The table collects calculated density, volume per atom and minimum direct gap for 17 crystals of space group I-4m2. The method was LDA, and the program SIESTA.

```json
[
  {"crystal": "AlIn2Sb3", "density (g/cm³)": 5.384, "volume per atom (Å³)": 31.969, "minimum direct gap (eV)": 0.3},
  {"crystal": "Al2InSb3", "density (g/cm³)": 4.880, "volume per atom (Å³)": 30.286, "minimum direct gap (eV)": 0.9},
  {"crystal": "Zn2CdTe3", "density (g/cm³)": 6.053, "volume per atom (Å³)": 28.621, "minimum direct gap (eV)": 1.1},
  {"crystal": "Mg2CdHg2Se5", "density (g/cm³)": 5.790, "volume per atom (Å³)": 27.448, "minimum direct gap (eV)": 0.5},
  {"crystal": "AlIn2SbP2", "density (g/cm³)": 4.703, "volume per atom (Å³)": 25.911, "minimum direct gap (eV)": 0.5},
  {"crystal": "ZnCd2Se3", "density (g/cm³)": 5.824, "volume per atom (Å³)": 25.050, "minimum direct gap (eV)": 0.7},
  {"crystal": "Cd3Hg2S5", "density (g/cm³)": 6.120, "volume per atom (Å³)": 24.386, "minimum direct gap (eV)": 0.4},
  {"crystal": "AlIn2P3", "density (g/cm³)": 4.142, "volume per atom (Å³)": 23.357, "minimum direct gap (eV)": 1.4},
  {"crystal": "ZnCd2SeS2", "density (g/cm³)": 5.144, "volume per atom (Å³)": 23.312, "minimum direct gap (eV)": 1.1},
  {"crystal": "Al3As2P", "density (g/cm³)": 3.336, "volume per atom (Å³)": 21.718, "minimum direct gap (eV)": 1.7},
  {"crystal": "Al3AsP2", "density (g/cm³)": 2.866, "volume per atom (Å³)": 21.030, "minimum direct gap (eV)": 1.8},
  {"crystal": "Si9Ge", "density (g/cm³)": 2.678, "volume per atom (Å³)": 20.176, "minimum direct gap (eV)": 0.4},
  {"crystal": "TiSnO4", "density (g/cm³)": 5.067, "volume per atom (Å³)": 12.593, "minimum direct gap (eV)": 2.7},
  {"crystal": "Zr2SiGeO8", "density (g/cm³)": 5.116, "volume per atom (Å³)": 11.120, "minimum direct gap (eV)": 4.8},
  {"crystal": "Hf2SiGeO8", "density (g/cm³)": 7.440, "volume per atom (Å³)": 10.893, "minimum direct gap (eV)": 4.8},
  {"crystal": "HfSi2SnO8", "density (g/cm³)": 6.332, "volume per atom (Å³)": 10.520, "minimum direct gap (eV)": 2.8},
  {"crystal": "Ti2SiGeO8", "density (g/cm³)": 4.548, "volume per atom (Å³)": 9.871, "minimum direct gap (eV)": 2.9}
]
```

In this table, volume per atom and density show no clear relation to each other. The density of a crystal is its mean atomic mass divided by its volume per atom. With the mass in u and the volume in Å³, multiplying by 1.6605 gives the density in g/cm³. The 4 crystals that contain phosphorus have a mean density of 3.762 g/cm³, the others one of 5.414 g/cm³.